## Point defects in crystals that contain aluminium compared by maximum shift of a host atom, outward shift of the neighbours and defect formation energy

The maximum shift of a host atom, outward shift of the neighbours and defect formation energy of 9 point defects in crystals that contain aluminium were calculated with the unnamed plane-wave code at the PBEsol level and are collected in the table.

| crystal | crystal structure | defect | max. shift of a host atom (Å) | mean outward shift of neighbours (Å) | defect formation energy (eV) |
|---|---|---|---|---|---|
| Ga3AlN4 | P3m1 | Al vacancy, cell of 31 atoms | 0.245 | 0.231 | 9.100 |
| Hf2AlN | P6_3/mmc | N-on-Al antisite, cell of 32 atoms | 0.213 | -0.027 | 1.308 |
| AlGa3O6 | R3 | Ga vacancy (site 3 of 3), cell of 39 atoms | 0.204 | 0.150 | 9.257 |
| TaAlPb2O6 | Pmm2 | O vacancy (site 2 of 5), cell of 39 atoms | 0.203 | 0.203 | 5.019 |
| Al3InP4 | I-42m | Al vacancy (site 2 of 2), cell of 31 atoms | 0.194 | -0.192 | 4.997 |
| Al10Ni3Rh2 | P4/mmm | Ni-on-Al antisite (next to 6 Al and 4 Ni), cell of 30 atoms | 0.192 | -0.016 | 0.458 |
| Al2AsP | P3m1 | P-on-Al antisite (site 3 of 6), cell of 48 atoms | 0.108 | -0.009 | 2.433 |
| Al10Co3PtRh | Pm | Co vacancy (next to 8 Al, 1 Co and 1 Rh), cell of 29 atoms | 0.081 | -0.004 | 1.938 |
| Al8NiCuMo2 | P4/mmm | Cu-on-Mo antisite (next to 8 Al and 2 Cu), cell of 24 atoms | 0.080 | -0.012 | 1.933 |

The outward shift of the neighbours generally follows the defect formation energy: where one is higher, the other is usually larger. The tendency does not hold for the Al vacancy in Al3InP4 against the Cu-on-Mo antisite in Al8NiCuMo2: the defect formation energy is higher for the Al vacancy in Al3InP4 (4.997 eV against 1.933 eV), whereas its outward shift of the neighbours is smaller (-0.192 Å against -0.012 Å). For the O vacancy in TaAlPb2O6 and the Al vacancy in Al3InP4 the defect formation energy is almost equal (5.019 eV, 4.997 eV), whereas the outward shift of the neighbours is 0.203 Å for one and -0.192 Å for the other. The energies are for neutral defects, taking the pure elements as the source and sink of atoms.